### Surface energy and work function in films with (100) faces, calculated values

Values of surface energy and work function for 11 films with (100) faces. They were calculated in Quantum ESPRESSO with PBE.

| crystal | crystal structure | film | surface energy (J/m²) | work function (eV) |
|---|---|---|---|---|
| Ti5C2N3(100) | C2/m | 17.5 Å | 3.84 | 4.2 |
| Al4GaN5(100) | C2/m | 8.4 Å | 3.81 | 5.2 |
| TiCo2MoSi2(100) | Pmn2_1 | 5.4 Å | 2.86 | 4.6 |
| W3Si4Ge2(100) | C2/m | 16.0 Å | 2.08 | 4.5 |
| TaNbC2(100) | C2/m | 9.0 Å | 1.52 | 3.5 |
| La2AlPtSi2(100) | Imm2 | 4.3 Å | 1.15 | 2.8 |
| TiWO4(100) | I-4m2 | 7.9 Å | 0.80 | 3.9 |
| La2Sb(100) | I4/mmm | 7.0 Å | 0.79 | 2.8 |
| Sr4Sb2O(100) | I4/mmm | 12.5 Å | 0.73 | 3.0 |
| AlCu2IN2(100) | I-4m2 | 3.8 Å | 0.29 | 5.2 |
| PdSe2(100) | Pbca | 12.6 Å | 0.23 | 4.9 |

Surface energy ranges from 0.23 J/m² for PdSe2(100) to 3.84 J/m² for Ti5C2N3(100). In this table, surface energy and work function show no clear relation. Similar surface energy does not mean similar work function here. TiWO4(100) and La2Sb(100) have 0.80 J/m² and 0.79 J/m², but 3.9 eV and 2.8 eV.